The table lists 9 crystals that contain antimony with their formation energy, volume per atom and maximum zone-centre phonon frequency without LO shift, calculated with SevenNet-l3i5 in SevenNet.

```
crystal             formation energy (eV/atom)  volume per atom (Å³)  max. phonon at Γ, no LO shift (cm⁻¹)
GaIn2SbN2 (P3m1)                         0.067                  19.2                                 471.1
In2AuSb3 (P-3m1)                        −0.047                  28.0                                 104.0
AlGa6Sb7 (R3)                           −0.136                  29.6                                 260.9
Al3Ga2InSb6 (Cm)                        −0.148                  31.1                                 273.1
Al6Sb3As2P (P31m)                       −0.306                  26.3                                 363.7
Al5SbAs3P (R3m)                         −0.436                  24.2                                 388.8
ScSbTe3 (Immm)                          −0.470                  31.2                                 194.2
RbRu2SbO6 (P4/mmm)                      −0.908                  12.6                                 645.6
NbSbO5 (Cc)                             −1.905                  12.3                                 888.5
```

A higher maximum zone-centre phonon frequency without LO shift tends to go with a smaller volume per atom in this table. For Al3Ga2InSb6 and In2AuSb3, the maximum zone-centre phonon frequency without LO shift is 273.1 cm⁻¹ and 104.0 cm⁻¹, and the volume per atom is 31.1 Å³ and 28.0 Å³. Here the crystal with the higher maximum zone-centre phonon frequency without LO shift has the larger volume per atom, against the tendency. A mean volume per atom of 27.8 Å³ holds for the 4 crystals that contain aluminium, against 20.7 Å³ for the rest. The volume per atom ranges from 12.3 Å³ for NbSbO5 to 31.2 Å³ for ScSbTe3.